The table summarizes the band gap and volume per atom computed for 12 crystals that contain iodine, using the PBEsol+D3 method as implemented in SIESTA. The values of the mean atomic mass are derived from the composition alone and are not results of the calculations.

```
crystal,structure,mean atomic mass (u),band gap (eV),volume per atom (Å³)
LiIO4,I4_1/a,32.97,0.99,11.8
NaIO4,I4_1/a,35.65,1.33,13.6
KIO4,I4_1/a,38.33,1.88,16.6
Sn2IF3,Cmcm,70.22,2.26,21.8
SrBiIO2,Cmcm,91.10,2.64,21.9
K2Li2I2O,I4/mmm,51.70,2.83,27.3
BiSI,Pnma,122.65,1.54,28.3
MgZnI4,P2/m,99.55,2.12,31.5
AgI,wurtzite,117.39,1.54,32.3
MgI2,CdI2 type,92.70,3.42,33.2
MgI2,P6_3mc,92.70,3.31,33.3
CaI2,P6_3mc,97.96,3.32,38.0
```

A larger band gap is generally accompanied by a larger volume per atom, although the trend is not strict. One counterexample is found in SrBiIO2, whose band gap is larger than that of AgI (2.64 eV against 1.54 eV) while its volume per atom is smaller (21.9 Å³ against 32.3 Å³). The largest band gap is found for MgI2 (CdI2 type) (3.42 eV), the smallest for LiIO4 (0.99 eV).

Calculated with PBEsol+D3, band gaps typically fall below the measured values.